### Computed band gaps for a set of crystals that contain zirconium

Using Quantum ESPRESSO 7.5, we computed the band gaps of 9 crystals that contain zirconium at the PBE+U level. The results are listed in the table. The structures entering the calculations were taken from an earlier relaxation with PBE. The mean atomic mass listed in the table is not a calculated quantity but follows directly from the chemical formula.

| crystal | mean atomic mass (u) | band gap (eV) |
|---|---|---|
| Zr3HfO8 (Immm) | 48.35 | 3.615 |
| Ca2ZrTiO6 (Pmm2) | 31.52 | 3.343 |
| BaSrZr2O6 (Pmm2) | 50.34 | 3.242 |
| ZrTiO4 (P2_12_12) | 33.85 | 2.982 |
| ZrHfTi2O8 (Imm2) | 41.12 | 2.580 |
| ZrTiO4 (I4_1md) | 33.85 | 2.573 |
| K2ZrZnO4 (F-43m) | 37.35 | 2.096 |
| K2MgZrO4 (F-43m) | 32.22 | 1.992 |
| ZrTiGe2O6 (Pmm2) | 38.03 | 1.684 |

Of all entries, the band gap is largest for Zr3HfO8, at 3.615 eV, and smallest for ZrTiGe2O6, at 1.684 eV. The mean atomic mass and the band gap vary largely independently of one another in the present data.